For 14 crystals of three elements, the minimum direct gaps were computed with PBEsol, using Elk. The results are given in the table. All structures used here were first relaxed with PBE. The mean atomic mass in the table is not a result of the calculations. It follows directly from the formula.

| crystal | mean atomic mass (u) | minimum direct gap (eV) |
|---|---|---|
| Sc2AlN3 (I4/mmm) | 26 | 0.35 |
| Na3BrCl2 (P-6m2) | 37 | 3.76 |
| K3BrCl2 (P-6m2) | 45 | 4.20 |
| Ga5InN6 (P2/m) | 46 | 1.16 |
| ZrSnO4 (P-4m2) | 46 | 1.76 |
| ZrSnO3 (cubic perovskite) | 52 | 1.71 |
| YTaO4 (I-4m2) | 56 | 3.00 |
| NaMgSb (P4/nmm) | 56 | 1.07 |
| CuAgCl2 (P3m1) | 61 | 0.23 |
| HfTeO4 (Cmmm) | 62 | 1.73 |
| K3I2Br (P-3m1) | 75 | 3.66 |
| BaIF (P4/nmm) | 94 | 3.92 |
| OsAsP (Pmn2_1) | 99 | 1.01 |
| CsMnI3 (P6_3/mmc) | 114 | 1.79 |

Sorting the table by minimum direct gap does not bring the mean atomic mass into any recognizable order. With minimum direct gaps of 1.76 eV and 1.79 eV, ZrSnO4 and CsMnI3 are hardly different in this respect. Their mean atomic masses, 46 u and 114 u, are clearly apart.

The 3 crystals that contain bromine have a mean minimum direct gap of 3.87 eV, compared with 1.61 eV for the others. Of all the crystals listed, K3BrCl2 has the largest minimum direct gap, at 4.20 eV. The smallest value belongs to CuAgCl2, at 0.23 eV.